For 13 crystals of space group P-6m2, the table gives the density and volume per atom that LDA calculations in SIESTA yield.

| crystal | density (g/cm³) | volume per atom (Å³) |
|---|---|---|
| Co3Pt2Re3 | 18.166 | 12.86 |
| TaWSi2 | 11.735 | 14.89 |
| TaNbCo6 | 11.550 | 11.28 |
| WMoSb2I2 | 9.311 | 23.10 |
| WMoAs2I2 | 9.176 | 20.61 |
| TaAsCl | 8.618 | 18.71 |
| WMoP2I2 | 8.341 | 19.76 |
| WMoTe2S2 | 8.169 | 20.30 |
| Mo2Te2SeS | 7.298 | 21.17 |
| ZrWS4 | 5.988 | 18.64 |
| InSe | 5.700 | 28.23 |
| TaAlS4 | 5.419 | 17.17 |
| CuSiN2 | 4.834 | 10.28 |

The density ranges from 4.834 g/cm³ for CuSiN2 to 18.166 g/cm³ for Co3Pt2Re3. In this table, the volume per atom and the density show no clear relation. The mean atomic mass divided by the volume per atom determines the density. Expressed in u and Å³, this ratio becomes g/cm³ after multiplication by 1.6605. The series WMoP2I2 8.341 g/cm³, WMoAs2I2 9.176 g/cm³, WMoSb2I2 9.311 g/cm³ replaces one element by heavier members of its group, and the density rises at every step.

Some of these crystals exist only on paper, and calculations like these cannot show whether all of them can be made.